### Density of states near the Fermi level and work function across a set of films that contain nickel

For 14 films that contain nickel we list here the density of states near the Fermi level and work function, which were obtained from calculations with PBE, carried out in GPAW 26.7.0. Before these calculations were made, the structures had been relaxed with a different method, PBEsol.

| crystal | crystal structure | film | DOS within 0.2 eV of the Fermi level (states/eV per atom) | work function (eV) |
|---|---|---|---|---|
| NiPtGe2(010) | P2_1/m | 3.6 Å | 0.50 | 4.888 |
| AlNi(110) | – | 10 Å, Al at the surface | 0.50 | 4.763 |
| Co2NiSi6(100) | Immm | 7.5 Å | 0.52 | 5.010 |
| NiPt(110) | – | 8 Å, Pt at the surface | 1.60 | 5.263 |
| CoNiSi2(110) | Pmc2_1 | 8.2 Å | 0.42 | 4.463 |
| NiSi(001) | Pnma | 11.0 Å | 0.37 | 4.398 |
| Ni3S2(10-11) | R32 | 12.0 Å | 0.49 | 4.595 |
| Ni2SiGe(010) | Pmc2_1 | 16.9 Å | 0.42 | 4.377 |
| Co3Ni2Si10(110) | – | 10 Å, Ni at the surface | 0.45 | 4.724 |
| NiCuSi(110) | half-Heusler | 9.5 Å | 0.47 | 4.703 |
| NiPt2Te3(100) | – | 8 Å, Te at the surface | 0.52 | 4.720 |
| ZnNiAs2Te2(100) | Pmn2_1 | 8.7 Å | 0.24 | 4.473 |
| NiGe(100) | Pnma | 5.3 Å | 0.52 | 4.475 |
| NiPdSi2(100) | Pmn2_1 | 10.2 Å | 0.37 | 4.697 |

The density of states near the Fermi level and the work function tend to go together: where the density of states near the Fermi level is higher, the work function is mostly larger as well. A departure from this tendency is seen for NiGe(100) and Co3Ni2Si10(110). Of the two, NiGe(100) has the higher density of states near the Fermi level, 0.52 states/eV per atom compared with 0.45 states/eV per atom, whereas its work function, 4.475 eV, is smaller than the 4.724 eV of Co3Ni2Si10(110).

Ni2SiGe(010) and ZnNiAs2Te2(100) form another such case. The density of states near the Fermi level of Ni2SiGe(010) (0.42 states/eV per atom) is higher than that of ZnNiAs2Te2(100) (0.24 states/eV per atom), and still the work function of Ni2SiGe(010) is smaller, at 4.377 eV compared with 4.473 eV. Grouping the crystals shows a mean density of states near the Fermi level of 0.87 states/eV per atom for the 3 that contain platinum, set against 0.43 states/eV per atom for all the others. The highest density of states near the Fermi level in the table belongs to NiPt(110) and the lowest to ZnNiAs2Te2(100), the two values being 1.60 states/eV per atom and 0.24 states/eV per atom.